**Table of density, band gap and mean nearest-neighbour distance for crystals that contain zinc**

Listed below are the calculated density, band gap and mean nearest-neighbour distance of 9 crystals that contain zinc. The calculations were done with PBEsol in VASP 6.6.1. The mean atomic mass in the table is not a result of the calculations. It follows directly from the chemical formula.

| crystal | structure | density (g/cm³) | band gap (eV) | mean nearest-neighbour distance (Å) | mean atomic mass (u) |
|---|---|---|---|---|---|
| ZnCd2Hg3Te6 | P3m1 | 6.88 | 0.0 | 2.77 | 138.13 |
| Zn3Be3Te2Se3S | P31m | 4.97 | 1.9 | 2.30 | 62.28 |
| ZnCu2SiS4 | Pmn2_1 | 4.12 | 1.4 | 2.19 | 43.60 |
| Zn3WN4 | P2_1 | 7.28 | 0.6 | 1.88 | 54.50 |
| La3ZnAg2 | P-3m1 | 7.41 | 0.0 | 3.19 | 116.31 |
| Mg3ZnSeS3 | Amm2 | 3.68 | 0.9 | 2.56 | 39.18 |
| ZnHg3Te4 | Amm2 | 7.43 | 0.0 | 2.73 | 147.19 |
| ZnTl | Amm2 | 9.95 | 0.0 | 2.91 | 134.88 |
| Mn3Zn4Fe | P4/mmm | 7.97 | 0.0 | 2.59 | 60.27 |

The mean nearest-neighbour distance ranges from 1.88 Å for Zn3WN4 to 3.19 Å for La3ZnAg2. Looking down the table, one sees that the mean nearest-neighbour distance mostly runs opposite to the band gap: crystals with a larger band gap usually have a smaller mean nearest-neighbour distance. A comparison of Zn3Be3Te2Se3S with Zn3WN4 runs against this tendency: Zn3Be3Te2Se3S has a larger band gap (1.9 eV against 0.6 eV), and yet its mean nearest-neighbour distance, 2.30 Å, is larger than the 1.88 Å of Zn3WN4.